This section reports the c-axis phonon-limited resistivity at 300 K and volume per atom of 18 crystals that contain tantalum. The values were calculated with the unnamed plane-wave code, using PBEsol.

| crystal | structure | c-axis phonon-limited resistivity at 300 K (μΩ cm) | volume per atom (Å³) |
|---|---|---|---|
| Ta3Mo2 | R-3m | 10.55 | 16.6 |
| TaW3 | P4_2/mmc | 27.92 | 16.4 |
| Ta2W3 | R-3m | 5.38 | 16.4 |
| TiTaNbAl5 | P4/mmm | 37.15 | 16.0 |
| Ta2AlCu | P4/mmm | 57.13 | 15.4 |
| TaP | NiAs type | 26.03 | 15.4 |
| TaCuW2 | P4mm | 15.97 | 15.1 |
| TaWSi4 | P4/mmm | 39.41 | 13.8 |
| TaAlMoC | P-6m2 | 65.62 | 13.6 |
| HfTaVC2 | R3m | 53.64 | 12.2 |
| TaNbCo6 | P-6m2 | 9.82 | 11.5 |
| Ta2NbC3 | P-3m1 | 17.41 | 11.0 |
| Zr2TiTaN4 | P4/mmm | 21.52 | 10.9 |
| HfTaN2 | P-6m2 | 13.38 | 10.9 |
| TiTa3C4 | P4/mmm | 16.54 | 10.7 |
| TiTa3C4 | I4/mmm | 16.59 | 10.7 |
| TiTa2C3 | P-3m1 | 14.92 | 10.6 |
| TaW2CN2 | P-6m2 | 14.20 | 10.3 |

The lowest c-axis phonon-limited resistivity at 300 K was calculated for Ta2W3, 5.38 μΩ cm, whereas TaAlMoC reaches the highest c-axis phonon-limited resistivity at 300 K in the set, 65.62 μΩ cm. Within this set, the c-axis phonon-limited resistivity at 300 K cannot be inferred from the volume per atom in any clear way. Averaged over the 3 crystals that contain aluminium, the c-axis phonon-limited resistivity at 300 K is 53.30 μΩ cm. For the remaining crystals the mean is 20.22 μΩ cm. The volume per atom hardly distinguishes TaWSi4 from TaAlMoC, at 13.8 Å³ and 13.6 Å³, whereas their c-axis phonon-limited resistivities at 300 K differ markedly, 39.41 μΩ cm against 65.62 μΩ cm.